# Table of elastic constant C12 and shear modulus for crystals of space group P-4m2

Using SevenNet with SevenNet-0, I obtained elastic constant C12 and shear modulus for 7 crystals of space group P-4m2. These are listed in the table.

```
crystal     C12 (GPa)  shear modulus (GPa)
MgCdTe2          24.3                 10.9
MgCdSe2          26.7                 15.9
MgCdS2           30.9                 18.4
MgCdO2           56.1                 30.0
La2FeMoSi2       60.6                 24.4
InBN2            80.0                 58.0
TiSiC2          119.6                 61.5
```

As a rule, the shear modulus is higher where the elastic constant C12 is higher, though not in every case. This does not hold for La2FeMoSi2 and MgCdO2. Although La2FeMoSi2 has the higher elastic constant C12 (60.6 GPa against 56.1 GPa), its shear modulus of 24.4 GPa is lower than that of MgCdO2, 30.0 GPa.

I find the highest elastic constant C12 for TiSiC2 (119.6 GPa) and the lowest for MgCdTe2 (24.3 GPa). Averaged over the 4 crystals that contain cadmium, the elastic constant C12 is 34.5 GPa, against 86.7 GPa for the remaining ones.